Here we list 9 crystals that contain sodium together with their formation energy, band gap and density of states near the Fermi level. The values are results of PBE calculations that we run in VASP. The column for mean atomic mass comes from the formula alone.

| crystal | structure | formation energy (eV/atom) | mean atomic mass (u) | band gap (eV) | DOS within 0.2 eV of the Fermi level (states/eV per atom) |
|---|---|---|---|---|---|
| Na2GeSnO4 | P-6m2 | -1.278 | 37.7 | 0.0 | 0.04 |
| Ba2NaOsO6 | Fm-3m | -1.997 | 58.4 | 0.0 | 0.50 |
| Na2CoNiO4 | P-3m1 | -1.214 | 28.5 | 0.0 | 0.38 |
| Na2FeCoAs2 | P-4m2 | -0.328 | 51.8 | 0.0 | 0.46 |
| Na2VF6 | P-3m1 | -2.813 | 23.4 | 0.0 | 0.66 |
| Na2Mn2SbAs | P4mm | -0.195 | 58.8 | 0.0 | 0.65 |
| NaLiHg2Te2 | P-3m1 | -0.337 | 114.4 | 0.0 | 0.42 |
| Na2InSn | P6_3/mmc | -0.137 | 69.9 | 0.0 | 0.51 |
| NaSn2As2 | R-3m | -0.255 | 82.1 | 0.0 | 0.33 |

As a rule, where the formation energy is higher, the mean atomic mass is higher too. Compare Na2Mn2SbAs with NaLiHg2Te2: Na2Mn2SbAs has the higher formation energy, -0.195 eV/atom against -0.337 eV/atom, while its mean atomic mass of 58.8 u is lower than the 114.4 u of NaLiHg2Te2. Na2CoNiO4 and Ba2NaOsO6 likewise go against it. With -1.214 eV/atom, Na2CoNiO4 has a higher formation energy than Ba2NaOsO6 with -1.997 eV/atom, yet the mean atomic mass of Na2CoNiO4 (28.5 u) is lower than that of Ba2NaOsO6 (58.4 u). For the 3 crystals that contain arsenic, the mean formation energy is -0.259 eV/atom. For all others it is -1.296 eV/atom.